Crystals of space group Cmcm that contain oxygen: mean nearest-neighbour distance and band gap

This brief covers 9 crystals of space group Cmcm that contain oxygen. Their mean nearest-neighbour distance and band gap were calculated with PBEsol, run in GPAW 26.7.0.

\begin{tabular}{lrr}
\hline
crystal & mean nearest-neighbour distance (Å) & band gap (eV) \\
\hline
TiPO4 & 1.620 & 0.00 \\
NaVCuO4 & 1.814 & 0.00 \\
CaFe2O4 & 1.985 & 0.00 \\
BaTe2O6 & 2.010 & 1.93 \\
AgAuO2 & 2.127 & 0.00 \\
KAuO2 & 2.181 & 1.39 \\
RbAuO2 & 2.216 & 1.45 \\
Cs2PbO3 & 2.380 & 1.62 \\
SrBiIO2 & 2.527 & 2.76 \\
\hline
\end{tabular}

Where the band gap is larger, the mean nearest-neighbour distance is mostly larger too. Compare BaTe2O6 with KAuO2: the band gap is 1.93 eV against 1.39 eV, so larger for BaTe2O6, while the mean nearest-neighbour distance of BaTe2O6 is smaller, 2.010 Å against 2.181 Å.